Single layers: minimum direct gap and electron affinity

Calculated with PBE in GPAW 26.7.0: minimum direct gap and electron affinity of 12 single layers.

```
crystal      minimum direct gap (eV)  electron affinity (eV)
Zr2SnS6                        1.121                   5.940
GeSn2S6                        1.515                   5.402
HfPtS4                         1.143                   5.228
ZnSnBr6                        2.018                   5.186
Sc4Se3O3                       0.902                   4.658
In3Se2S                        1.556                   4.571
Al4Se3S                        2.159                   3.899
Zn3GeTeSe2S                    1.343                   3.647
PbF2                           4.605                   3.578
InAgI2                         2.210                   3.469
TeO2                           2.787                   3.269
AlHO2                          3.686                   2.252
```

5.940 eV for Zr2SnS6 is the largest electron affinity listed. The smallest is 2.252 eV, for AlHO2. The table shows a tendency: a larger electron affinity goes mostly with a smaller minimum direct gap. The tendency does not always hold. For GeSn2S6, the electron affinity is larger than for Sc4Se3O3 (5.402 eV against 4.658 eV), and still its minimum direct gap is larger (1.515 eV against 0.902 eV). Likewise, ZnSnBr6 does not follow the rule when set against Zn3GeTeSe2S. Its electron affinity is larger (5.186 eV against 3.647 eV), but its minimum direct gap is larger (2.018 eV against 1.343 eV). Nearly equal electron affinity (3.647 eV for Zn3GeTeSe2S, 3.578 eV for PbF2) comes here with clearly different minimum direct gap, 1.343 eV against 4.605 eV. Of the crystals listed, 3 contain tin. For them the electron affinity averages 5.509 eV. The remaining crystals average 3.841 eV.